We calculate distance to the site's neighbours, change in volume per atom and substitution energy for 11 phosphorus-doped crystals with LDA, running GPAW, and list the results below.

```
crystal   crystal structure                                                              defect  mean distance to neighbours (Å)  change in volume (%)  substitution energy (eV)
Ti4GeC3               P-43m                                           P-doped, cell of 32 atoms                           2.3303                 -0.65                    -2.333
Mg3SeS2               P-3m1                                           P-doped, cell of 24 atoms                           2.6205                 -0.75                     2.289
C                   diamond                                           P-doped, cell of 54 atoms                           1.6908                  2.87                     6.502
Ge7Sn                  P3m1                                           P-doped, cell of 32 atoms                           2.4333                 -0.29                     0.391
CdSe            zinc blende                                           P-doped, cell of 32 atoms                           2.4478                 -0.93                     1.868
SiC                    R-3m                                           P-doped, cell of 28 atoms                           1.8355                 -1.14                     0.694
Zr3Si5C8                P-4                                           P-doped, cell of 32 atoms                           1.8542                 -0.71                     1.177
Si9Ge                   R3m                                           P-doped, cell of 40 atoms                           2.3341                 -0.65                     0.074
Si2Ge                  P3m1                                           P-doped, cell of 24 atoms                           2.3378                 -0.91                     0.228
ZrSnS4                 Imma                                           P-doped, cell of 24 atoms                           2.6618                 -0.81                     2.300
SiGe3                  C2/m  P-doped, +1% biaxial strain in the (11-20) plane, cell of 32 atoms                           2.4262                 -0.08                     0.303
```

The substitution energy spans from -2.333 eV for P-doped Ti4GeC3 to 6.502 eV for P-doped C. Comparing the distance to the site's neighbours with the substitution energy across the table reveals no clear pattern. Averaged over the 5 crystals that contain germanium, the substitution energy is -0.267 eV, against 2.472 eV for the rest.

All defects here are neutral. Their energies assume that atoms are exchanged with the pure elements.